The following table gives the Young's modulus, elastic constant C44 and density for 15 crystals of space group R3m. These values come from PET-MAD-S 1.6 calculations carried out in UPET 0.3.1. Mean atomic masses are obtained from the formula and are not results of the calculations.

```
crystal      mean atomic mass (u)  Young's modulus (GPa)  C44 (GPa)  density (g/cm³)
HfTi3As3C                   69.86                    198      106.9            7.336
Mg3Pb5SeS7                  88.27                     84       44.3            6.228
TiNbC                       50.93                     93        9.8            6.188
TiMoN2                      42.96                    107       15.5            6.033
Si3Ge4Pb2C                  80.12                     52       25.6            5.840
GaIn6As7                    91.65                     67       22.3            5.508
Ga4CdSb4Se                  95.73                     65       22.9            5.496
SiSnC3                      36.57                    259       97.9            5.143
Mg3Hg2SeS4                  68.13                     44       15.6            4.572
TaSi7C8                     29.60                    366      120.9            4.549
Al3Ga2As3N2                 47.32                    122       46.6            4.463
Si6Ge7Sn                    56.83                    107       37.9            4.219
Ge4SeS7                     49.49                     80       27.5            4.131
Si7SnC8                     25.71                    368      131.5            3.862
Al7P3N4                     24.13                    173       57.8            2.836
```

The highest Young's modulus in the set belongs to Si7SnC8, at 368 GPa, while Mg3Hg2SeS4 has the lowest Young's modulus, at 44 GPa. Crystals with a higher Young's modulus tend to have a higher elastic constant C44 as well. Compared with Si3Ge4Pb2C, TiNbC has a higher Young's modulus (93 GPa against 52 GPa) but a lower elastic constant C44 (9.8 GPa against 25.6 GPa), contrary to the trend. Separating the 6 crystals that contain carbon from the rest gives a mean Young's modulus of 223 GPa for this group and 94 GPa for the remainder.

Such calculations leave open whether each crystal can be prepared. Some of them exist only on paper.